### Computed values for silver-doped crystals: distance to the site's neighbours and change in volume per atom

Calculations with EAM, performed in LAMMPS 22 Jul 2025, provide the distance to the site's neighbours and change in volume per atom of 11 silver-doped crystals, which are shown in the table.

```json
[
  {"crystal": "Mg", "crystal structure": "hcp", "defect": "Ag-doped, cell of 36 atoms", "mean distance to neighbours (Å)": 3.14, "change in volume (%)": -1.034},
  {"crystal": "AuPd", "crystal structure": "R-3m", "defect": "Ag-doped, cell of 32 atoms", "mean distance to neighbours (Å)": 2.83, "change in volume (%)": -0.102},
  {"crystal": "Al", "crystal structure": "fcc", "defect": "Ag-doped, cell of 27 atoms", "mean distance to neighbours (Å)": 2.87, "change in volume (%)": 0.085},
  {"crystal": "Pd", "crystal structure": "fcc", "defect": "Ag-doped, cell of 27 atoms", "mean distance to neighbours (Å)": 2.77, "change in volume (%)": 0.449},
  {"crystal": "W", "crystal structure": "bcc", "defect": "Ag-doped, cell of 32 atoms", "mean distance to neighbours (Å)": 2.76, "change in volume (%)": 0.661},
  {"crystal": "Fe", "crystal structure": "bcc", "defect": "Ag-doped, cell of 32 atoms", "mean distance to neighbours (Å)": 2.55, "change in volume (%)": 1.317},
  {"crystal": "FeCo", "crystal structure": "CsCl type", "defect": "Ag-doped, cell of 32 atoms", "mean distance to neighbours (Å)": 2.54, "change in volume (%)": 1.505},
  {"crystal": "FeNi6Pt", "crystal structure": "Fm-3m", "defect": "Ag-doped, cell of 32 atoms", "mean distance to neighbours (Å)": 2.55, "change in volume (%)": 1.791},
  {"crystal": "Cu", "crystal structure": "fcc", "defect": "Ag-doped, cell of 27 atoms", "mean distance to neighbours (Å)": 2.61, "change in volume (%)": 2.033},
  {"crystal": "Co", "crystal structure": "fcc", "defect": "Ag-doped, cell of 27 atoms", "mean distance to neighbours (Å)": 2.57, "change in volume (%)": 2.379},
  {"crystal": "Ni", "crystal structure": "fcc", "defect": "Ag-doped, cell of 27 atoms", "mean distance to neighbours (Å)": 2.55, "change in volume (%)": 2.394}
]
```

Among the crystals in the table, Ag-doped Mg has the largest distance to the site's neighbours, at 3.14 Å, and Ag-doped FeCo the smallest, at 2.54 Å. The distance to the site's neighbours and the change in volume per atom tend to move in opposite directions: most crystals with a larger distance to the site's neighbours have a smaller change in volume per atom. Not every pair follows this rule. With 2.61 Å against 2.55 Å, Ag-doped Cu has a larger distance to the site's neighbours than Ag-doped Fe, but its change in volume per atom is larger: 2.033 % compared with 1.317 %. The same kind of departure appears when Ag-doped Co is compared with Ag-doped FeCo. At 2.57 Å, the distance to the site's neighbours of Ag-doped Co is larger than that of Ag-doped FeCo, which is 2.54 Å, but the change in volume per atom of Ag-doped Co, at 2.379 %, is larger than the value of 1.505 % for Ag-doped FeCo. The mean distance to the site's neighbours is 2.55 Å among the 3 crystals that contain iron and 2.76 Å among those that do not.